I calculated the density of states near the Fermi level and volume per atom of 21 crystals of three elements with AM05, using SIESTA 5.4.2, and the values are collected in the table below. The column with the mean atomic mass is taken from the formula, not from the calculations.

<table>
<tr><th>crystal</th><th>mean atomic mass (u)</th><th>DOS within 0.2 eV of the Fermi level (states/eV per atom)</th><th>volume per atom (Å³)</th></tr>
<tr><td>AlRu2W (Heusler)</td><td>103.2</td><td>1.131</td><td>14.013</td></tr>
<tr><td>TiNbMo2 (Cmmm)</td><td>83.2</td><td>1.050</td><td>15.909</td></tr>
<tr><td>Ti2AlMo (Heusler)</td><td>54.7</td><td>0.704</td><td>15.578</td></tr>
<tr><td>Ti2NiMo (Heusler)</td><td>62.6</td><td>0.521</td><td>14.027</td></tr>
<tr><td>CaFe2As2 (I4/mmm)</td><td>60.3</td><td>0.511</td><td>15.862</td></tr>
<tr><td>CaAl2Ga2 (P-3m1)</td><td>46.7</td><td>0.471</td><td>21.964</td></tr>
<tr><td>Ti2WN3 (Immm)</td><td>53.6</td><td>0.434</td><td>9.514</td></tr>
<tr><td>LiPd2Ge (Heusler)</td><td>73.1</td><td>0.433</td><td>13.480</td></tr>
<tr><td>Zn3GaN (Pm-3m)</td><td>56.0</td><td>0.431</td><td>13.937</td></tr>
<tr><td>InBSb2 (Cm)</td><td>92.3</td><td>0.404</td><td>21.643</td></tr>
<tr><td>Ti2WSi2 (P4/mbm)</td><td>67.1</td><td>0.404</td><td>14.448</td></tr>
<tr><td>VMoH (Cm)</td><td>49.3</td><td>0.389</td><td>10.272</td></tr>
<tr><td>Ta2GaC (P6_3/mmc)</td><td>110.9</td><td>0.374</td><td>13.983</td></tr>
<tr><td>Al2TeS (P4/mmm)</td><td>53.4</td><td>0.346</td><td>21.097</td></tr>
<tr><td>AlMoN2 (P6_3/mmc)</td><td>37.7</td><td>0.305</td><td>9.320</td></tr>
<tr><td>VMoN2 (P6_3/mmc)</td><td>43.7</td><td>0.294</td><td>9.066</td></tr>
<tr><td>CuBiTe2 (R3m)</td><td>131.9</td><td>0.278</td><td>32.778</td></tr>
<tr><td>NbCrP8 (C2)</td><td>39.3</td><td>0.272</td><td>15.818</td></tr>
<tr><td>Al2NiAg (Heusler)</td><td>55.1</td><td>0.230</td><td>13.762</td></tr>
<tr><td>SrTaO3 (cubic perovskite)</td><td>63.3</td><td>0.220</td><td>13.003</td></tr>
<tr><td>Cu2GeSe3 (Imm2)</td><td>72.8</td><td>0.173</td><td>22.133</td></tr>
</table>

As far as I can tell, knowing the density of states near the Fermi level of a crystal in this set tells you little about its mean atomic mass. Split by whether they contain tungsten, the crystals give mean densities of states near the Fermi level of 0.656 states/eV per atom (those 3) and 0.411 states/eV per atom (the rest). Of all the crystals here, AlRu2W has the highest density of states near the Fermi level, 1.131 states/eV per atom, and Cu2GeSe3 the lowest density of states near the Fermi level, 0.173 states/eV per atom.